Using VASP 6.6.1 at the r2SCAN+D3(BJ) level, we obtained the formation energy, mean nearest-neighbour distance and density of 9 crystals that contain tellurium, as listed below. Only the mean atomic mass is derived from the formula, not from the calculations.

| crystal | structure | formation energy (eV/atom) | mean atomic mass (u) | mean nearest-neighbour distance (Å) | density (g/cm³) |
|---|---|---|---|---|---|
| W3MoTeS7 | Cm | −0.87 | 83.29 | 2.42 | 7.258 |
| Mo2Sn2Te5S3 | Pm | −0.29 | 96.96 | 2.61 | 6.121 |
| Cu2TeS | P4mm | −0.14 | 71.69 | 2.36 | 6.239 |
| TiTe2 | CdI2 type | −0.83 | 101.02 | 2.76 | 6.217 |
| BeCu3Te4 | P-43m | −0.11 | 88.76 | 2.45 | 6.185 |
| Sb8TeSe3 | P3m1 | −0.09 | 111.55 | 2.90 | 6.430 |
| Sb4As2Te3Se | Cm | −0.08 | 109.87 | 2.69 | 6.199 |
| HfTeSe | P3m1 | −1.27 | 128.35 | 2.73 | 7.635 |
| Ga3Te2Se | C2/m | −0.48 | 90.56 | 2.50 | 5.210 |

Across the table, mean nearest-neighbour distance and mean atomic mass broadly rise together. For TiTe2 and Sb4As2Te3Se, the trend does not hold: the mean nearest-neighbour distance is 2.76 Å for TiTe2 and 2.69 Å for Sb4As2Te3Se, whereas the mean atomic mass is 101.02 u and 109.87 u, respectively, so the mean atomic mass of TiTe2 is lower. Among the crystals listed, the largest mean nearest-neighbour distance is found for Sb8TeSe3, at 2.90 Å, while Cu2TeS has the smallest, at 2.36 Å.